## Computed formation energy and volume per atom across crystals of four elements

Calculated with PBE in VASP, the formation energy and volume per atom of 10 crystals of four elements are collected in the table below. The column for mean atomic mass follows from each formula and is not an output of the calculations.

```
crystal     structure  formation energy (eV/atom)  volume per atom (Å³)  mean atomic mass (u)
Li2FeNiO4       I-4m2                       -1.44                 8.545                  24.1
Zr2HfGeO8         I-4                       -3.02                11.158                  46.8
TaWMo2Si8       I-4m2                       -0.42                13.899                  65.1
TaVSiC            R3m                       -0.41                12.972                  68.0
BaTiInSi2        Cmmm                       -0.18                23.539                  71.2
HfCo2MoSi2     Pmn2_1                       -0.69                13.456                  74.7
Cd6SiGeO2        Imm2                       -0.14                19.718                  80.7
Y2GaInSe6       P-3m1                       -0.89                29.818                  83.6
Ca4Au2PbBi       R-3m                       -0.75                27.464                 121.3
MgHfTlAg        F-43m                        0.05                20.917                 128.8
```

Of all entries, Y2GaInSe6 has the largest volume per atom at 29.818 Å³, while Li2FeNiO4 has the smallest at 8.545 Å³. As a general tendency, a higher mean atomic mass goes with a larger volume per atom in this table. Compare Cd6SiGeO2 with BaTiInSi2. The mean atomic mass of Cd6SiGeO2 is higher (80.7 u against 71.2 u), yet its volume per atom (19.718 Å³) is smaller than that of BaTiInSi2 (23.539 Å³). For the 3 entries that contain oxygen, the mean volume per atom comes to 13.140 Å³. For the rest it is 20.295 Å³. Not all of these crystals are known to be makeable. Calculations of this kind do not settle the question, and some exist only on paper.